Data brief on point defects in crystals that contain silicon: change in volume per atom, distance to the site's neighbours and maximum gap near the Fermi level

The table lists 8 point defects in crystals that contain silicon with their change in volume per atom, distance to the site's neighbours and maximum gap near the Fermi level. I calculated all values with PBEsol in VASP 6.6.1.

```
crystal     crystal structure                      defect  change in volume (%)  mean distance to neighbours (Å)  max. gap near the Fermi level (eV)
SiGeO4                 I4_1md  Al-doped, cell of 36 atoms                 −0.36                             1.88                               3.267
MgZnSi2As4                I-4                    12.5% Ga                  0.58                             2.44                               1.093
HfSiGe2O8                Cmmm                     6.25% N                  0.71                             1.99                               1.877
Ti3SiO8                 P-4m2   N-doped, cell of 24 atoms                  0.83                             1.87                               2.132
Si3GeO8                   R-3  Al-doped, cell of 24 atoms                  1.66                             1.92                               3.114
Si3SnO8                  Cmmm   F-doped, cell of 48 atoms                  2.28                             2.07                               2.986
HfSiC2                   P3m1                     16.7% P                  8.20                             2.47                               0.843
SnSiO4                 C222_1                    6.25% Cl                 11.63                             2.09                               1.726
```

Crystals with a larger maximum gap near the Fermi level mostly have a smaller distance to the site's neighbours, though not in every case. Al-doped Si3GeO8 and N-doped Ti3SiO8 do not fit the tendency. With 3.114 eV against 2.132 eV, Al-doped Si3GeO8 has the larger maximum gap near the Fermi level, while its distance to the site's neighbours of 1.92 Å is larger than the 1.87 Å of N-doped Ti3SiO8. For the 3 entries that contain germanium, the mean distance to the site's neighbours comes to 1.93 Å. For the others it is 2.19 Å. The distance to the site's neighbours is largest for HfSiC2 with 16.7% P and smallest for N-doped Ti3SiO8, at 2.47 Å and 1.87 Å respectively.